A comparison of Poisson's ratio and lattice parameter b among crystals of space group Immm that contain selenium

The following table summarises calculated Poisson's ratio and lattice parameter b for 8 crystals of space group Immm that contain selenium, obtained with r2SCAN in the unnamed code.

| crystal | Poisson's ratio | b (Å) |
|---|---|---|
| Al2Se3 | 0.21 | 5.2151 |
| Sc2Se3 | 0.22 | 5.3898 |
| Ge3Se2S | 0.20 | 5.5529 |
| Lu2Se3 | 0.24 | 5.5562 |
| Y2Se3 | 0.26 | 5.6649 |
| In2Se3 | 0.25 | 5.6746 |
| Mg2SnSe3 | 0.26 | 5.7662 |
| Sn3Se2S | 0.27 | 5.9593 |

On the whole, the lattice parameter b follows the Poisson's ratio, with crystals of higher Poisson's ratio mostly showing a larger lattice parameter b. The trend does not hold for every pair. For Al2Se3 the Poisson's ratio is 0.21, higher than the 0.20 of Ge3Se2S, but the lattice parameter b of Al2Se3 is 5.2151 Å, which is smaller than the 5.5529 Å found for Ge3Se2S. The two ends of the range in Poisson's ratio are marked by Sn3Se2S, with 0.27, and by Ge3Se2S, with 0.20.